Below are minimum direct gaps for 7 crystals of space group R3m, as obtained from calculations with G0W0@PBE in VASP. The geometries were taken from a previous relaxation with PBEsol. The mean atomic mass follows directly from the composition and is not a calculation result.

```
crystal,mean atomic mass (u),minimum direct gap (eV)
Ga4As3P,66.83,1.62
MgPbSeS,85.63,1.72
AgCNO,37.47,3.52
GePbSeS,97.72,0.24
K3Li3AsP,30.50,1.96
AlInSbAs,84.62,0.66
Cd2SeS,83.96,1.44
```

Crystals with a larger minimum direct gap tend to have a lower mean atomic mass. The tendency does not hold for MgPbSeS compared with Cd2SeS. With minimum direct gap values of 1.72 eV and 1.44 eV, their mean atomic masses are 85.63 u and 83.96 u, so the mean atomic mass of MgPbSeS is higher.